**Results for crystals of space group Cm that contain nickel: maximum atomic spin moment and density of states near the Fermi level**

Below are maximum atomic spin moment and density of states near the Fermi level for 6 crystals of space group Cm that contain nickel, as obtained from calculations with PBE in Quantum ESPRESSO. The mean atomic mass is not a calculated result. It follows from the chemical formula.

\begin{tabular}{lrrr}
\hline
crystal & max. spin moment of an atom (μB) & DOS within 0.2 eV of the Fermi level (states/eV per atom) & mean atomic mass (u) \\
\hline
FeNi & 2.7 & 0.8 & 57 \\
Fe2CoNi & 2.6 & 0.9 & 57 \\
AlCoNi & 0.8 & 0.9 & 48 \\
FeCo2NiB2 & 2.1 & 1.0 & 42 \\
NiCu2Ru & 0.3 & 1.2 & 72 \\
CoNiPd2 & 2.1 & 1.2 & 83 \\
\hline
\end{tabular}

A larger maximum atomic spin moment mostly goes with a lower density of states near the Fermi level in this table. Compared with AlCoNi, FeCo2NiB2 has a larger maximum atomic spin moment (2.1 μB against 0.8 μB) but a higher density of states near the Fermi level (1.0 states/eV per atom against 0.9 states/eV per atom), contrary to the tendency. The largest maximum atomic spin moment in the table belongs to FeNi (2.7 μB), the smallest to NiCu2Ru (0.3 μB). Separating the 3 crystals that contain iron from the others gives mean maximum atomic spin moments of 2.5 μB and 1.1 μB, respectively.